### Computed Debye temperature, Grüneisen parameter, volume per atom and entropy at 298 K across crystals that contain yttrium

Below are the calculated Debye temperature, Grüneisen parameter, volume per atom and entropy at 298 K of 10 crystals that contain yttrium. All values were obtained with PET-OMAD-S in UPET.

| crystal | elastic Debye temperature (K) | Grüneisen parameter at 300 K | volume per atom (Å³) | entropy at 298 K (J/(K·mol of atoms)) |
|---|---|---|---|---|
| YTlTeS (C2/m) | 201 | 1.34 | 28.464 | 45 |
| YAlAg2 (Heusler) | 192 | 2.39 | 19.118 | 42 |
| NaYSe2 (R-3m) | 265 | 1.79 | 24.964 | 38 |
| Y3ScNi4Bi4 (P-43m) | 289 | 1.61 | 21.246 | 37 |
| Y2SbP (P4/mmm) | 320 | 1.40 | 25.484 | 35 |
| Y3InC (Pm-3m) | 381 | 0.96 | 23.031 | 35 |
| LaYRu4Si4 (Cmmm) | 399 | 1.12 | 16.765 | 27 |
| YAsO4 (I4_1/amd) | 485 | 0.66 | 13.199 | 19 |
| Lu2YB6 (R-3m) | 627 | 1.82 | 11.155 | 18 |
| Y2MgB6 (R-3m) | 797 | 1.29 | 11.156 | 14 |

Of the crystals listed, YTlTeS has the largest volume per atom (28.464 Å³) and Lu2YB6 the smallest volume per atom (11.155 Å³). Where the entropy at 298 K is higher, the volume per atom is usually larger as well. The tendency does not hold for YAlAg2 and Y2SbP. Although YAlAg2 has the higher entropy at 298 K, 42 J/(K·mol of atoms) compared with 35 J/(K·mol of atoms), its volume per atom of 19.118 Å³ is smaller than the 25.484 Å³ of Y2SbP.